For 14 crystals that contain gallium, the mean nearest-neighbour distances were calculated with HSE06 using VASP 6.6.1. The results are collected in the following table. Do not count the mean atomic mass among the results. You can work it out from the formula.

| crystal | structure | mean nearest-neighbour distance (Å) | mean atomic mass (u) |
|---|---|---|---|
| Al2GaBiO6 | R3 | 1.9345 | 42.87 |
| GaInAg2O4 | P2/c | 2.0534 | 58.03 |
| Ga4SeC2S | I-4 | 2.1050 | 51.74 |
| Sc2GaInN4 | P2/m | 2.2165 | 41.31 |
| YGaN2 | R-3m | 2.2498 | 46.66 |
| GaCd2CuS4 | I-42m | 2.3691 | 60.79 |
| KMg2GaS4 | I-42m | 2.4200 | 35.71 |
| MgGa2SiAs4 | I-4 | 2.4218 | 61.44 |
| Ga6SbAs4P | P3m1 | 2.4547 | 72.56 |
| Al3GaIn6P10 | C2 | 2.4636 | 57.47 |
| Ga6Cu2As3PTe4 | Fmm2 | 2.4851 | 81.97 |
| Nb6AlGa | Pm-3 | 2.6150 | 81.77 |
| GaAgTe2 | I-42d | 2.6808 | 108.20 |
| GaInSb2 | P3m1 | 2.7066 | 107.02 |

A rough rule holds in this set. A larger mean nearest-neighbour distance tends to come with a higher mean atomic mass. Treat it as a tendency only. Not every pair follows the trend. For KMg2GaS4 the mean nearest-neighbour distance is 2.4200 Å and the mean atomic mass is 35.71 u. For GaInAg2O4 they are 2.0534 Å and 58.03 u. So KMg2GaS4 has the larger mean nearest-neighbour distance, but its mean atomic mass is lower. In this set, GaInSb2 has the largest mean nearest-neighbour distance: 2.7066 Å. Al2GaBiO6 lies at the other end, with 1.9345 Å.